Crystals that contain chlorine: calculated transverse speed of sound and density

Listed below are the calculated transverse speed of sound and density of 11 crystals that contain chlorine. The calculations were done with SevenNet-l3i5 in SevenNet.

```
crystal        structure  transverse speed of sound (km/s)  density (g/cm³)
NaCl           rock salt                               2.6              2.1
Na4InBH8Cl2O8      P-4m2                               2.6              2.4
BaSr3Cl4F4          I4mm                               2.2              4.0
CsRbTiCl6          F-43m                               1.2              2.8
Na6Te2ClO8F        Fm-3m                               2.2              3.0
Li5Br4Cl          I4/mmm                               2.2              3.2
Cs2WCl6            Fm-3m                               0.9              3.7
Cs2ReCl6           Fm-3m                               0.9              3.7
Al2Cl3F3            Fmmm                               4.2              2.6
Na2BrCl           P4/mmm                               2.1              2.6
Cs2CdCl4          I4/mmm                               1.1              3.5
```

In most cases, a higher density goes together with a lower transverse speed of sound. BaSr3Cl4F4 is an exception to this trend: its density is higher than that of CsRbTiCl6 (4.0 g/cm³ against 2.8 g/cm³), yet its transverse speed of sound is higher (2.2 km/s against 1.2 km/s).

The tendency is broken again by Na6Te2ClO8F and Na2BrCl. For Na6Te2ClO8F we find a higher density than for Na2BrCl, namely 3.0 g/cm³ against 2.6 g/cm³, and yet a transverse speed of sound of 2.2 km/s, which is higher than the 2.1 km/s found for Na2BrCl. The mean transverse speed of sound is 1.0 km/s for the 4 crystals that contain caesium and 2.6 km/s for all other entries.

These calculations say nothing about whether each crystal can be made. Some of them exist only on paper so far.